**Table of Fermi velocity and density of states near the Fermi level for crystals with the Heusler structure**

For 8 crystals with the Heusler structure, the Fermi velocity and density of states near the Fermi level were calculated with PBE in GPAW 26.7.0 and are given in the table. The geometries used here come from an earlier relaxation with LDA.

```
crystal,mean Fermi velocity (×10⁵ m/s),DOS within 0.2 eV of the Fermi level (states/eV per atom)
AlFe2Mo,1.9,0.9
AlCo2Mo,2.5,0.9
AlNi2Mo,3.3,0.8
AlOs2Mo,3.7,0.6
AuHgPd2,8.2,0.3
AuPd2Bi,8.4,0.3
InAuPd2,9.3,0.4
Li2AgSn,11.2,0.3
```

Crystals that contain molybdenum, 4 in number, have a mean density of states near the Fermi level of 0.8 states/eV per atom, while the rest average 0.3 states/eV per atom. In general, the density of states near the Fermi level is lower where the Fermi velocity is higher. InAuPd2 has a higher Fermi velocity than AuHgPd2, 9.3 ×10⁵ m/s against 8.2 ×10⁵ m/s. Its density of states near the Fermi level is nevertheless higher, 0.4 states/eV per atom against 0.3 states/eV per atom.